Listed below are 12 films that contain oxygen with their mean nearest-neighbour distance, ionisation energy, band gap and surface energy. All values were computed with r2SCAN using the unnamed plane-wave code.

| crystal | crystal structure | film | mean nearest-neighbour distance (Å) | ionisation energy (eV) | band gap (eV) | surface energy (J/m²) |
|---|---|---|---|---|---|---|
| Cs2CuAuO2(010) | C2/m | 11.6 Å | 2.22 | 2.3 | 1.13 | 0.241 |
| ZnO(10-10) | wurtzite | 14.2 Å | 1.93 | 5.9 | 1.22 | 1.113 |
| Zn2GaNO2(100) | Cmc2_1 | 14.4 Å | 1.91 | 5.7 | 1.76 | 0.955 |
| Zn2SiO4(010) | Pbam | 14.0 Å | 1.83 | 5.8 | 2.60 | 1.135 |
| ScInO3(11-20) | R-3 | 10.7 Å | 2.05 | 6.8 | 2.81 | 1.577 |
| La3LuO6(010) | Cm | 3.8 Å | 2.20 | 4.3 | 3.20 | 0.911 |
| NbGaO4(010) | P2/c | 16.7 Å | 1.90 | 7.7 | 3.35 | 1.251 |
| TaBO4(100) | I4_1/amd | 9.3 Å | 1.56 | 7.6 | 3.44 | 1.454 |
| CdSO4(100) | Pmn2_1 | 13.0 Å | 1.60 | 7.9 | 3.62 | 0.478 |
| ZrHfO4(001) | P-42_1m | 12.9 Å | 2.00 | 5.9 | 4.15 | 1.892 |
| SiGeO4(100) | P2_1 | 4.3 Å | 1.64 | 8.7 | 5.12 | 0.564 |
| BeO(101) | P4_2/mnm | 4.6 Å | 1.52 | 7.5 | 6.00 | 1.746 |

SiGeO4(100) shows the highest ionisation energy of the set, 8.7 eV, and Cs2CuAuO2(010) the lowest, 2.3 eV. The ionisation energy and the mean nearest-neighbour distance broadly move in opposite directions across the table. Compare ScInO3(11-20) and Zn2GaNO2(100). The ionisation energy is higher for ScInO3(11-20) (6.8 eV) than for Zn2GaNO2(100) (5.7 eV), while the mean nearest-neighbour distance is larger for ScInO3(11-20) (2.05 Å) than for Zn2GaNO2(100) (1.91 Å).